For 10 crystals of three elements we calculated the birefringence, bulk modulus and elastic constant C11 with PBE, using VASP 6.6.1. The results are collected in the table below.

| crystal | structure | birefringence, extraordinary less ordinary index | bulk modulus (GPa) | C11 (GPa) |
|---|---|---|---|---|
| Ga2CdS4 | I-4 | 0.002 | 37.37 | 55.5 |
| Na2BrCl | P4/mmm | -0.003 | 21.57 | 70.0 |
| LaYO3 | P3m1 | -0.049 | 120.68 | 206.1 |
| Sr3PbF8 | Pm-3m | 0.000 | 65.90 | 112.2 |
| BaBe3O4 | P-62c | 0.022 | 132.32 | 264.0 |
| SnCO4 | I-4 | 0.012 | 39.18 | 77.9 |
| KYF4 | R-3m | 0.007 | 49.25 | 97.1 |
| CdAl2O4 | spinel | 0.000 | 174.00 | 225.5 |
| CsCaCl3 | cubic perovskite | 0.000 | 24.14 | 51.2 |
| K2SiF6 | Fm-3m | 0.000 | 20.11 | 32.1 |

The bulk modulus and the birefringence of these crystals do not follow each other in any clear way. The birefringence spans a range from -0.049 for LaYO3 up to 0.022 for BaBe3O4.